Crystals with the half-Heusler structure compared by lattice parameter a and maximum zone-centre phonon frequency without LO shift

For 8 crystals with the half-Heusler structure, lattice parameter a and maximum zone-centre phonon frequency without LO shift were calculated with WC, using SIESTA. The results are collected below.

<table>
<tr><th>crystal</th><th>a (Å)</th><th>max. phonon at Γ, no LO shift (cm⁻¹)</th></tr>
<tr><td>VFeSb</td><td>5.754</td><td>285</td></tr>
<tr><td>TaFeSb</td><td>5.913</td><td>278</td></tr>
<tr><td>NbFeSb</td><td>5.920</td><td>266</td></tr>
<tr><td>TiCoBi</td><td>5.969</td><td>229</td></tr>
<tr><td>KNaO</td><td>6.012</td><td>258</td></tr>
<tr><td>HfCoBi</td><td>6.121</td><td>219</td></tr>
<tr><td>HfRuTe</td><td>6.263</td><td>208</td></tr>
<tr><td>ZrRuTe</td><td>6.293</td><td>214</td></tr>
</table>

The lattice parameter a ranges from 5.754 Å for VFeSb to 6.293 Å for ZrRuTe. Crystals with higher maximum zone-centre phonon frequencies without LO shift mostly have smaller lattice parameters a.

KNaO and TiCoBi go against this. KNaO has the higher maximum zone-centre phonon frequency without LO shift (258 cm⁻¹ against 229 cm⁻¹), yet its lattice parameter a, 6.012 Å, is larger than that of TiCoBi, 5.969 Å. In VFeSb 5.754 Å, NbFeSb 5.920 Å, TaFeSb 5.913 Å, the lattice parameter a does not follow a single direction along the group.